We calculated the lattice parameter b, density and maximum zone-centre phonon frequency without LO shift of 9 crystals of space group Fmm2 with r2SCAN in the unnamed code, and the table summarizes the results. No calculation was needed for the mean atomic mass, since it follows from the formula.

```
crystal       mean atomic mass (u)  b (Å)  density (g/cm³)  max. phonon at Γ, no LO shift (cm⁻¹)
Co2Sn3Pb                    113.53   9.09             10.1                                   206
AlCu2Sn3                     85.03   9.14              7.4                                   174
Pb2Se3S                     113.90   9.05              7.2                                   370
Ga2Ag2TeSe3                  89.96   8.19              5.7                                   256
Sc2Ag2TeSe3                  83.77   8.79              4.8                                   273
MgCu2SiSe2S2                 50.19   7.83              4.1                                   467
Na3PSe2S2                    40.25  10.54              2.9                                   545
Li3PSe2S2                    34.23   9.26              2.7                                   544
K3PSe2S2                     46.29  11.80              2.6                                   546
```

Crystals with a higher maximum zone-centre phonon frequency without LO shift mostly have a lower density, though this is a tendency and not a strict rule. Compare Co2Sn3Pb with AlCu2Sn3. Although Co2Sn3Pb has the higher maximum zone-centre phonon frequency without LO shift (206 cm⁻¹ versus 174 cm⁻¹), its density of 10.1 g/cm³ is higher than the 7.4 g/cm³ of AlCu2Sn3.